Calculated mean nearest-neighbour distance and formation energy of crystals that contain nitrogen

We calculated the mean nearest-neighbour distance and formation energy of 9 crystals that contain nitrogen with RPBE. The runs were done in VASP. The table shows the results. Mean atomic mass is fixed by the formula. It is not an output of the calculations.

```
crystal    structure  mean nearest-neighbour distance (Å)  mean atomic mass (u)  formation energy (eV/atom)
ZnSiN2           R3m                               1.7998                    30                      −0.316
TaNb3N4           C2                               2.2322                    64                      −0.967
YSc5N6          P2/m                               2.2774                    33                      −1.673
TaNbN2           P-6                               2.0978                    75                      −0.956
Ti2ZnN2         P4mm                               2.0152                    38                      −0.706
Ta3NbV2N6         P3                               2.0539                    68                      −0.936
ZrHf2NbN4      I-4m2                               2.2464                    75                      −1.388
TaNbN2          Pmma                               2.2307                    75                      −0.872
ZrN        NiAs type                               2.3455                    53                      −1.240
```

The mean nearest-neighbour distance and the formation energy tend to move in opposite directions. A larger mean nearest-neighbour distance mostly goes with a lower formation energy. The tendency does not hold for TaNbN2 (Pmma) and TaNbN2 (P-6). The mean nearest-neighbour distance of TaNbN2 (Pmma) is larger (2.2307 Å, against 2.0978 Å for TaNbN2 (P-6)). Its formation energy is higher (−0.872 eV/atom, against −0.956 eV/atom). The mean nearest-neighbour distance ranges from 1.7998 Å for ZnSiN2 to 2.3455 Å for ZrN.